### The band gaps of crystals of 5 elements

None of the values in this table are measured. The band gaps of these 12 crystals of 5 elements come from PBE+D3 calculations carried out in CP2K. Before these calculations, the structures had been relaxed with PBE, which is not the method used for the values here. The mean atomic mass follows from the formula of each crystal and was not calculated.

| crystal | mean atomic mass (u) | band gap (eV) |
|---|---|---|
| BaNa2MgP2O8 (P-3) | 28.4 | 5.037 |
| LiZnP2HO7 (P-1) | 20.6 | 4.508 |
| NaZnP2HO7 (P-1) | 21.9 | 4.474 |
| ZnAgP2HO7 (P-1) | 29.0 | 2.602 |
| Zn2Al2GaInO8 (C2/m) | 35.5 | 2.328 |
| Zn2AlGaIn2O8 (C2/m) | 41.8 | 1.703 |
| Na2LiGa3Se3S3 (P31c) | 49.6 | 0.951 |
| AlInBAs2P (C222_1) | 55.6 | 0.512 |
| Al2Ga8Sb6AsP3 (P1) | 75.5 | 0.274 |
| AlGa4Sb3AsP (P1) | 77.7 | 0.204 |
| Ba2Ca2Cu3HgO8 (P4/mmm) | 54.6 | 0.000 |
| In2CuAgSe2S2 (P-4) | 77.9 | 0.000 |

If we split the table, the 3 crystals that contain hydrogen average 3.861 eV in band gap, and the rest average 1.223 eV. In most cases, going to a crystal with a larger band gap brings a lower mean atomic mass. A counterexample is Al2Ga8Sb6AsP3, which has a larger band gap than Ba2Ca2Cu3HgO8 (0.274 eV against 0.000 eV) and still a mean atomic mass that is higher (75.5 u against 54.6 u).

With PBE+D3, calculated band gaps usually come out smaller than measured ones. Keep in mind that such calculations say nothing about whether every one of these crystals can actually be made, and some are known only on paper.